Crystals with the cubic Laves structure: calculated formation energy, lattice parameter a and density

This table holds calculated values, not measured ones: the formation energy, lattice parameter a and density of 10 crystals with the cubic Laves structure, obtained with PET-OMat-S in UPET 0.3.1. I did not calculate the mean atomic mass. It comes directly from the chemical formula.

| crystal | mean atomic mass (u) | formation energy (eV/atom) | a (Å) | density (g/cm³) |
|---|---|---|---|---|
| SrLi2 | 34 | 0.007 | 9.184 | 1.741 |
| ScAl2 | 33 | -0.496 | 7.588 | 3.008 |
| SrAl2 | 47 | -0.270 | 8.284 | 3.309 |
| MgAg2 | 80 | -0.084 | 7.814 | 6.684 |
| NbCr2 | 66 | -0.043 | 6.952 | 7.784 |
| LuNi2 | 97 | -0.515 | 7.050 | 11.084 |
| LuCo2 | 98 | -0.293 | 7.053 | 11.087 |
| HfMo2 | 123 | -0.161 | 7.567 | 11.355 |
| TaCu2 | 103 | 0.120 | 6.908 | 12.412 |
| Cu2Au | 108 | 0.010 | 6.922 | 12.981 |

- The largest lattice parameter a in the table belongs to SrLi2, at 9.184 Å, and the smallest to TaCu2, at 6.908 Å.
- Crystals with a higher density mostly have a smaller lattice parameter a.
- HfMo2 and NbCr2 go against this: with 11.355 g/cm³ against 7.784 g/cm³, HfMo2 has the higher density, while its lattice parameter a (7.567 Å) is larger than that of NbCr2 (6.952 Å).